The change in volume per atom and distance to the site's neighbours of 19 point defects in crystals that contain boron are listed below. They were computed with MACE, using MACE-MPA-0.

\begin{tabular}{lrrrr}
\hline
crystal & crystal structure & defect & change in volume (\%) & mean distance to neighbours (Å) \\
\hline
Mn2AlB2 & Cmmm & C-doped, cell of 25 atoms & -0.7 & 1.6716 \\
YSc3B8 & P6/mmm & C-doped, cell of 24 atoms & -1.3 & 1.7276 \\
AlBN2 & P-4m2 & Si-doped, −1\% biaxial strain in the (001) plane, cell of 32 atoms & -0.7 & 1.7439 \\
GaPbBO4 & Pnma & Si-doped, cell of 28 atoms & -3.4 & 1.8365 \\
ScTaB4 & Pmmm & 6.25\% P & 3.1 & 1.9220 \\
GaBN2 & P3m1 & Sn-doped, cell of 48 atoms & 1.4 & 2.0061 \\
LiB2C4 & Cmmm & Al-doped, cell of 28 atoms & -0.7 & 2.0337 \\
InB2N3 & P3m1 & Zn-doped, cell of 48 atoms & -1.8 & 2.0409 \\
Ti4Al2BC & P-3m1 & N-doped, cell of 32 atoms & -0.6 & 2.0965 \\
InB3P4 & P-4m2 & 25\% Se & 8.2 & 2.1570 \\
B3Sb2P & P3m1 & Sn-doped, +1\% biaxial strain in the (0001) plane, cell of 24 atoms & 0.0 & 2.2474 \\
ScBS3 & I-4m2 & Ge-doped, cell of 25 atoms & 3.4 & 2.3380 \\
Al2BAsP2 & I-4m2 & Si-doped, cell of 30 atoms & 2.5 & 2.3552 \\
Al2GaBP3N & Amm2 & Si-doped, cell of 32 atoms & 4.7 & 2.3660 \\
AlMoB & Cmcm & 25\% Ga & 0.2 & 2.3945 \\
ThWB4 & Cmmm & Fe-doped, cell of 24 atoms & -1.8 & 2.4014 \\
Ti2ReB2 & P4/mbm & Cr-doped, cell of 30 atoms & -1.0 & 2.5752 \\
YScCo4B4 & P4/mmm & Zr-doped, cell of 40 atoms & -2.0 & 2.8117 \\
CeB6 & Pm-3m & Nd-doped, cell of 28 atoms & 0.9 & 3.0410 \\
\hline
\end{tabular}

No clear link between the distance to the site's neighbours and the change in volume per atom can be seen here.